## Results for crystals of space group Cm that contain tellurium: density and band gap

This table records the density and band gap obtained for 11 crystals of space group Cm that contain tellurium. All values were calculated with PBEsol in VASP 6.6.1.

| crystal | density (g/cm³) | band gap (eV) |
|---|---|---|
| NiRh2Te4 | 8.8 | 0.0 |
| CdHg2Te3 | 7.2 | 0.0 |
| Hg4TeSeS2 | 7.8 | 0.0 |
| Ta2BiPTe4O4 | 7.2 | 0.2 |
| Cu2HgSiTeSeS2 | 6.0 | 0.3 |
| Ga4Te2SeS | 5.6 | 0.3 |
| Cd7HgTe8 | 6.1 | 0.5 |
| Zn4CdTe5 | 5.8 | 0.9 |
| Mn2SiTeO7 | 4.8 | 1.0 |
| MgCdTeS | 4.4 | 1.2 |
| GaIn3Te2S4 | 4.5 | 1.6 |

The highest density was found for NiRh2Te4, at 8.8 g/cm³. The lowest density belonged to MgCdTeS, at 4.4 g/cm³. Crystals with a higher density mostly had a smaller band gap. Against this tendency, the band gap of Cd7HgTe8 (0.5 eV) was larger than that of Ga4Te2SeS (0.3 eV), even though its density was higher (6.1 g/cm³ against 5.6 g/cm³).